Here we turn to 15 crystals that contain sulfur, whose band gap, minimum optical phonon frequency and mean nearest-neighbour distance were calculated with PBEsol. All calculations were made in the unnamed plane-wave code, and the table below sets out the results.

```
crystal	band gap (eV)	min. optical phonon at Γ (cm⁻¹)	mean nearest-neighbour distance (Å)
Zn3BeSeS3 (R3m)	2.4	85.1	2.216
KAuS (Cmcm)	1.9	40.9	2.600
Li12Ga4SO11 (Amm2)	1.8	-93.0	1.905
Mg2InAgS4 (I-42m)	1.6	57.7	2.458
Zn3CdSe2S2 (P3m1)	1.2	37.1	2.381
CdS (R3m)	1.0	34.0	2.521
GaBiS3 (R3c)	0.9	51.8	2.448
Sr6SiSN2 (P4/mmm)	0.2	-76.8	2.714
CoS (NiAs type)	0.0	87.6	2.285
CuS (P4_2/mmc)	0.0	128.3	2.266
SnPb2S3 (Immm)	0.0	-55.1	2.900
VWCS (R3m)	0.0	169.1	2.177
HgPbSeS (P4/mmm)	0.0	-30.6	2.832
InCdSbS (R3m)	0.0	34.7	2.612
VAgS3 (R3c)	0.0	72.9	2.250
```

If one sorts the table by mean nearest-neighbour distance, the band gap shows no clear pattern along the list. A similar mean nearest-neighbour distance does not mean a similar band gap, as Zn3BeSeS3 and VAgS3 show. Their mean nearest-neighbour distance is 2.216 Å and 2.250 Å, their band gap 2.4 eV and 0.0 eV. Negative values among the phonon frequencies above are the customary way of writing imaginary frequencies. When one appears, we conclude that the structure is not stable in this form.